# Calculated effective electron mass and minimum direct gap of crystals of space group P6_3mc

This table collects calculated effective electron mass and minimum direct gap for 9 crystals of space group P6_3mc, obtained with rVV10 in the unnamed code.

| crystal | electron mass (mₑ) | minimum direct gap (eV) |
|---|---|---|
| GaInS2 | 0.12 | 0.6 |
| ZnPbSe2 | 0.25 | 0.9 |
| ZnPbTe2 | 0.20 | 1.0 |
| BiTeCl | 0.20 | 1.0 |
| MoTeSe | 0.58 | 1.1 |
| BiTeF | 0.27 | 1.2 |
| ZnPbS2 | 0.31 | 1.5 |
| PbO | 0.53 | 1.8 |
| PbBr2 | 0.40 | 2.2 |

The largest minimum direct gap in the table belongs to PbBr2 (2.2 eV), the smallest to GaInS2 (0.6 eV). The effective electron mass generally follows the minimum direct gap: a larger minimum direct gap mostly comes with a larger effective electron mass. Compare ZnPbS2 and MoTeSe: the minimum direct gap is 1.5 eV for ZnPbS2 and 1.1 eV for MoTeSe, yet the effective electron mass of ZnPbS2, 0.31 mₑ, is smaller than that of MoTeSe, 0.58 mₑ. In the series ZnPbS2 1.5 eV, ZnPbSe2 0.9 eV, ZnPbTe2 1.0 eV, one element moves down its group, but the minimum direct gap neither rises nor falls throughout.